### Values of minimum optical phonon frequency and Young's modulus across crystals of space group Imm2

The table below holds the minimum optical phonon frequency and Young's modulus of 15 crystals of space group Imm2, obtained from MACE-MPA-0 calculations performed in MACE 0.3.16.

```
crystal      min. optical phonon at Γ (cm⁻¹)  Young's modulus (GPa)
BaSrSb                                 40.69                  39.05
MnZn2Te3                               52.40                  45.17
In3SbPN                                39.27                  54.62
BaAl2Ga2                               61.67                  71.70
GaIn4AsP4                              50.59                  74.25
Co3PtRuSi10                            50.50                  83.53
Al4GaAs5                               67.65                  91.38
In2WB2                                 57.92                  95.08
Ga5SbP4                                62.57                 100.15
LaSmPt2Rh2                             61.45                 119.31
Ta4Al7Co                               73.32                 160.91
TaNbSb2                                99.67                 183.06
Co2NiCu2                              105.91                 211.71
VSi4C5                                161.34                 263.34
ZrHf3N4                               115.47                 376.91
```

With 161.34 cm⁻¹, VSi4C5 shows the highest minimum optical phonon frequency. In3SbPN shows the lowest, with 39.27 cm⁻¹. Crystals with a higher minimum optical phonon frequency tend to have a higher Young's modulus as well. The trend does not hold for Al4GaAs5 and LaSmPt2Rh2. Although the minimum optical phonon frequency of Al4GaAs5 is higher (67.65 cm⁻¹ versus 61.45 cm⁻¹), its Young's modulus, 91.38 GPa, is lower than that of LaSmPt2Rh2, 119.31 GPa. The comparison of MnZn2Te3 with Co3PtRuSi10 shows the same kind of deviation, as MnZn2Te3 has a higher minimum optical phonon frequency, 52.40 cm⁻¹ compared with 50.50 cm⁻¹, and nevertheless a lower Young's modulus, 45.17 GPa compared with 83.53 GPa. Averaged over the 3 crystals that contain indium, the minimum optical phonon frequency is 49.26 cm⁻¹. The remaining crystals average 79.39 cm⁻¹.